# Calculated minimum direct gaps for crystals that contain carbon

Calculated values of minimum direct gaps are given for 7 crystals that contain carbon. The calculations used LDA in SIESTA 5.4.2. Each structure had first been relaxed with HSE06+D3. The mean atomic mass column follows directly from each formula and was not calculated.

| crystal | mean atomic mass (u) | minimum direct gap (eV) |
|---|---|---|
| ZnH6C2 (P2_1/c) | 11 | 4.34 |
| HgH6C2 (P2_1/c) | 26 | 4.35 |
| H3C4S2NO (P-1) | 13 | 1.20 |
| CdH6C2 (P2_1/c) | 16 | 3.90 |
| PdH12C12N2Cl4 (P-1) | 14 | 1.10 |
| H3C4S (P2_1/c) | 10 | 2.72 |
| HC4BrN (P-1) | 20 | 1.58 |

Sorting by minimum direct gap does not bring the mean atomic mass into any clear order. Of all the entries, HgH6C2 has the largest minimum direct gap, at 4.35 eV. The smallest minimum direct gap, 1.10 eV, is found for PdH12C12N2Cl4.